Aluminium-doped crystals: calculated distance to the site's neighbours and change in volume per atom

The values below are distance to the site's neighbours and change in volume per atom of 11 aluminium-doped crystals, computed with PBEsol as implemented in VASP.

| crystal | crystal structure | defect | mean distance to neighbours (Å) | change in volume (%) |
|---|---|---|---|---|
| Li3Mg3Hg2 | P-6m2 | Al-doped, cell of 24 atoms | 2.957 | -0.043 |
| Mg3ZnS4 | Pm-3m | Al-doped, cell of 32 atoms | 2.473 | 0.348 |
| Ga3InB2P6 | P3m1 | Al-doped, cell of 36 atoms | 2.309 | 0.145 |
| CdO | zinc blende | Al-doped, cell of 32 atoms | 1.803 | -2.985 |
| CdTe | wurtzite | Al-doped, cell of 36 atoms | 2.681 | 0.022 |
| ZnCdO2 | P3m1 | Al-doped, cell of 36 atoms | 1.818 | -0.538 |
| Cu2ZnSnS4 | I-42m | Al-doped, cell of 32 atoms | 2.280 | -1.808 |
| CoNiSi2Ge2 | R3m | Al-doped, cell of 24 atoms | 2.536 | 4.773 |
| MgSiN2 | P3m1 | Al-doped, cell of 36 atoms | 1.786 | 0.459 |
| SnTe | Immm | Al-doped, −2% biaxial strain in the (110) plane, cell of 32 atoms | 2.975 | -0.791 |
| BaZr2PbO6 | Pmm2 | Al-doped, cell of 40 atoms | 1.824 | 0.575 |

The largest distance to the site's neighbours in the table belongs to Al-doped SnTe (2.975 Å), the smallest to Al-doped MgSiN2 (1.786 Å). The data give no sign of a clear connection between distance to the site's neighbours and change in volume per atom.